# Table of volumes per atom for crystals that contain barium

For 14 crystals that contain barium, the volumes per atom were calculated with LDA, using the unnamed plane-wave code, and are collected in the table. No calculation is involved in the mean atomic mass, which is fixed by the formula.

```
crystal,structure,volume per atom (Å³),mean atomic mass (u)
Ba2SrCaTi4O12,I4/mmm,11.702,39
BaZrTi2O7,Imma,11.822,40
BaTiO3,R3m,12.275,47
Ba2ZrTiO6,P4mm,13.317,51
BaNbO3,cubic perovskite,13.203,56
BaO2,fluorite,17.702,56
BaO2,I4_1/amd,22.660,56
BaSnO3,cubic perovskite,13.610,61
BaMg2,P6_3/mmc,30.898,62
BaZrS3,P6_3/mmc,23.473,65
BaS2,C2/c,27.292,67
BaPbO3,Imma,15.177,79
Ba2PbBiO6,C2/m,15.532,79
Ba2Br2O,Ibam,28.992,90
```

- BaMg2 shows the largest volume per atom of the table and Ba2SrCaTi4O12 the smallest.
- Crystals with a higher mean atomic mass mostly have a larger volume per atom as well.
- An exception is seen for BaPbO3 and BaMg2: BaPbO3 has the higher mean atomic mass of the two (79 u against 62 u), yet its volume per atom is smaller (15.177 Å³ against 30.898 Å³).
- The 11 crystals that contain oxygen have a mean volume per atom of 15.999 Å³, against 27.221 Å³ for the remaining crystals.